The following minimum direct gaps values were obtained from Elk calculations with PBEsol. The set comprised 11 crystals that contain tin. The geometries used were taken from prior relaxations with r2SCAN. No calculation was needed for the mean atomic mass, which followed from the formula.

```
crystal	structure	minimum direct gap (eV)	mean atomic mass (u)
CsSnI3	cubic perovskite	0.3	126.5
Ba2SnO4	I4/mmm	3.1	65.3
SnO2	Fd-3m	1.6	50.2
SnO2	rutile	0.9	50.2
GeSnO4	Cmmm	1.0	42.6
SnS2	I-42d	1.8	60.9
CsSnBr3	cubic perovskite	0.4	98.3
HfSnO3	R3m	2.7	69.0
HfSn3O8	Cmmm	1.0	55.2
Tl2SnAs2S6	P-3	1.0	79.1
HfSnO4	P-4m2	2.1	60.2
```

Of all entries, Ba2SnO4 had the largest minimum direct gap (3.1 eV) and CsSnI3 the smallest (0.3 eV). The data showed no consistent trend between the mean atomic mass and the minimum direct gap. A mean minimum direct gap of 1.8 eV was found for the 7 crystals that contain oxygen, compared with 0.9 eV for the remainder.